For 9 aluminium-doped crystals, the maximum gap near the Fermi level, change in volume per atom and distance to the site's neighbours below were computed with PBE+D3(BJ) using the unnamed plane-wave code.

| crystal | crystal structure | defect | max. gap near the Fermi level (eV) | change in volume (%) | mean distance to neighbours (Å) |
|---|---|---|---|---|---|
| Ga8Se7S | Cm | Al-doped, cell of 32 atoms | 0.9 | 0.01 | 2.40 |
| Sb2TeSeS | P2/m | Al-doped, cell of 40 atoms | 0.6 | -0.73 | 2.71 |
| ZnSn3O4 | I4mm | Al-doped, cell of 32 atoms | 1.2 | -1.86 | 1.82 |
| SnS2 | CdI2 type | Al-doped, −1.6% biaxial strain in the (0001) plane, cell of 54 atoms | 1.3 | -1.11 | 2.45 |
| SiS2 | Ibam | Al-doped, cell of 48 atoms | 2.5 | -0.14 | 2.25 |
| Ga3InTeSe3 | P3m1 | Al-doped, cell of 32 atoms | 0.3 | -0.03 | 2.47 |
| GeSnSe2S2 | Pm | Al-doped, cell of 24 atoms | 0.3 | -0.31 | 2.52 |
| Ga3InSe2S2 | P3m1 | Al-doped, cell of 32 atoms | 1.1 | -1.24 | 2.35 |
| Ga3InTe2Se2 | P3m1 | Al-doped, cell of 32 atoms | 0.4 | -0.97 | 2.47 |

Similar in distance to the site's neighbours, at 2.45 Å and 2.47 Å, Al-doped SnS2 and Al-doped Ga3InTe2Se2 differ clearly in maximum gap near the Fermi level, at 1.3 eV and 0.4 eV. Broadly, distance to the site's neighbours and maximum gap near the Fermi level run opposite, so a larger distance to the site's neighbours usually means a smaller maximum gap near the Fermi level. Al-doped Sb2TeSeS goes against this: its distance to the site's neighbours is larger than that of Al-doped Ga3InTeSe3 (2.71 Å against 2.47 Å), yet its maximum gap near the Fermi level is larger (0.6 eV against 0.3 eV). For the 6 crystals that contain selenium, the maximum gap near the Fermi level averages 0.6 eV. For the others it averages 1.7 eV.